## Mean nearest-neighbour distance and shear modulus across crystals that contain gallium

For 13 crystals that contain gallium we now have mean nearest-neighbour distance and shear modulus, calculated at the MACE-MPA-0 level in MACE. They are all in the table.

```
crystal         structure  mean nearest-neighbour distance (Å)  shear modulus (GPa)
CaAlGaTe4            I222                               2.7680                 11.9
Ga2Au        antifluorite                               2.6869                 13.7
Ga2Ni3Ag3            Pmmm                               2.6311                 38.3
AlGa4In3As8           R3m                               2.5187                 24.6
Ga3BiSbP               Cm                               2.4986                 24.9
GaAs             wurtzite                               2.4862                 31.8
Ga3In2As3P2            Cm                               2.4688                 29.6
Al2Ga4As5P           P3m1                               2.4572                 35.4
Al3GaIn3P7            R3m                               2.4409                 36.1
AlGa4InP6            P3m1                               2.4068                 39.7
GaP                  R-3m                               2.3017                 40.5
Ca6GaN5          P6_3/mcm                               2.2353                 29.2
YSc2Al2GaN6            C2                               2.0972                 91.1
```

YSc2Al2GaN6 comes out with the highest shear modulus, 91.1 GPa. The lowest shear modulus belongs to CaAlGaTe4, at 11.9 GPa. In most cases the crystal with the higher shear modulus has the smaller mean nearest-neighbour distance. Ga2Ni3Ag3 and Ca6GaN5 don't fit this. The shear modulus of Ga2Ni3Ag3 is higher (38.3 GPa vs. 29.2 GPa), but its mean nearest-neighbour distance of 2.6311 Å is larger than the 2.2353 Å of Ca6GaN5.